What follows is a table of 11 bismuth-doped crystals together with their change in volume per atom and distance to the site's neighbours, each value calculated with PBEsol in GPAW 26.7.0.

```
crystal     crystal structure                      defect  change in volume (%)  mean distance to neighbours (Å)
Pb4Se3S                 Pm-3m  Bi-doped, cell of 32 atoms                -0.193                             2.97
Ti2TaSi3C6               P3m1  Bi-doped, cell of 36 atoms                 2.247                             2.27
ZnCdTeSe                 P3m1  Bi-doped, cell of 32 atoms                 1.814                             3.00
HgTe              zinc blende  Bi-doped, cell of 32 atoms                 2.183                             3.02
Se                     P3_221  Bi-doped, cell of 27 atoms                 2.477                             2.75
SiGe4Sn                  P3m1  Bi-doped, cell of 24 atoms                 3.458                             2.78
CdCu2SiSe4                I-4  Bi-doped, cell of 32 atoms                 2.500                             2.82
InSb              zinc blende  Bi-doped, cell of 32 atoms                 0.563                             2.88
Cd2TeSe                   R3m  Bi-doped, cell of 28 atoms                 1.740                             2.84
Si3N4                   I-43d  Bi-doped, cell of 28 atoms                 6.051                             2.16
Ge3N4                  P6_3/m  Bi-doped, cell of 28 atoms                 3.217                             2.15
```

- The largest change in volume per atom in this set belongs to Bi-doped Si3N4 (6.051 %), and the smallest change in volume per atom belongs to Bi-doped Pb4Se3S (-0.193 %).
- Across the table, crystals with a larger distance to the site's neighbours mostly have a smaller change in volume per atom, although the link is not strict.
- Not every pair fits the tendency. The distance to the site's neighbours of Bi-doped HgTe (3.02 Å) is larger than that of Bi-doped InSb (2.88 Å), but the change in volume per atom of Bi-doped HgTe, 2.183 %, is larger than the 0.563 % found for Bi-doped InSb.
- A similar distance to the site's neighbours, 2.16 Å for Bi-doped Si3N4 and 2.15 Å for Bi-doped Ge3N4, does not lead to a similar change in volume per atom here: the values are 6.051 % and 3.217 %.